## Table of density, lattice parameter a, basal-plane product of resistivity and mean free path and maximum zone-centre phonon frequency without LO shift for crystals of space group P-3m1 that contain germanium

The table below gives the density, lattice parameter a, basal-plane product of resistivity and mean free path and maximum zone-centre phonon frequency without LO shift of 6 crystals of space group P-3m1 that contain germanium, calculated with PBEsol in VASP 6.6.1.

```
crystal   density (g/cm³)  a (Å)  basal-plane product of resistivity and mean free path (×10⁻¹⁶ Ω m²)  max. phonon at Γ, no LO shift (cm⁻¹)
CaGe2Sn2             5.52  4.757                                                                19.09                                   163
Ti3MoGe2             7.09  4.442                                                                15.16                                   306
Ni2Ge3               7.76  4.081                                                                10.89                                   209
AlCo2Ge2             7.29  4.021                                                                13.66                                   360
CuAuGe2              9.91  3.899                                                                 8.00                                   235
CuAgGe2              7.71  3.870                                                                 7.79                                   219
```

The basal-plane product of resistivity and mean free path runs from 7.79 ×10⁻¹⁶ Ω m² for CuAgGe2 up to 19.09 ×10⁻¹⁶ Ω m² for CaGe2Sn2. As a rule, the crystals with a larger lattice parameter a also have a larger basal-plane product of resistivity and mean free path, though the rule is not strict. Ni2Ge3 and AlCo2Ge2 run against this: Ni2Ge3 has the larger lattice parameter a (4.081 Å against 4.021 Å), yet its basal-plane product of resistivity and mean free path is smaller (10.89 ×10⁻¹⁶ Ω m² against 13.66 ×10⁻¹⁶ Ω m²).